Calculations with PBEsol in VASP 6.6.1 gave the surface energy, mean nearest-neighbour distance, density of states near the Fermi level and work function of 15 films that contain copper, which are listed in the table.

```
crystal         crystal structure    film  surface energy (J/m²)  mean nearest-neighbour distance (Å)  DOS within 0.2 eV of the Fermi level (states/eV per atom)  work function (eV)
CuIr(11-20)                  R-3m   6.7 Å                    2.7                                2.540                                                       1.37                 4.8
NiCu2(100)                   Immm   5.0 Å                    2.2                                2.408                                                       1.15                 4.6
TaCu(10-10)                  R-3m   4.0 Å                    2.2                                2.551                                                       0.90                 4.3
TiCu2(001)                   Cmcm   8.7 Å                    1.8                                2.539                                                       0.71                 4.6
ZnCuSe2(11-20)                R3m   7.8 Å                    0.5                                2.329                                                       0.56                 5.6
Al4CuRu(11-20)               R-3m   8.1 Å                    1.5                                2.454                                                       0.48                 4.5
LaCuSb2(100)               P4/nmm   6.5 Å                    1.0                                2.817                                                       0.47                 4.0
NiCuSi(110)          half-Heusler   9.5 Å                    1.6                                2.293                                                       0.47                 4.8
NiCu5(010)                   C2/m  11.3 Å                    1.9                                2.464                                                       0.41                 4.6
Cu2Pt(001)                 I4/mmm  19.6 Å                    1.9                                2.526                                                       0.40                 4.5
Cu3Ge(100)                   Pmmn   6.2 Å                    1.2                                2.562                                                       0.39                 4.8
AlCu(11-20)                  R-3m   9.6 Å                    1.3                                2.535                                                       0.39                 4.4
MgCu3(11-20)                 R-3m   4.1 Å                    1.2                                2.475                                                       0.36                 3.7
TlCu2S2(101)               I4/mmm   3.6 Å                    0.4                                2.348                                                       0.31                 5.2
Al3Cu2(001)                  Immm  20.8 Å                    1.0                                2.630                                                       0.31                 4.2
```

Where the density of states near the Fermi level was higher, the surface energy was usually higher too. ZnCuSe2(11-20) (density of states near the Fermi level 0.56 states/eV per atom, surface energy 0.5 J/m²) and Cu2Pt(001) (density of states near the Fermi level 0.40 states/eV per atom, surface energy 1.9 J/m²) did not fit: the crystal with the higher density of states near the Fermi level had the lower surface energy. Of all entries, CuIr(11-20) gave the highest surface energy (2.7 J/m²) and TlCu2S2(101) the lowest (0.4 J/m²).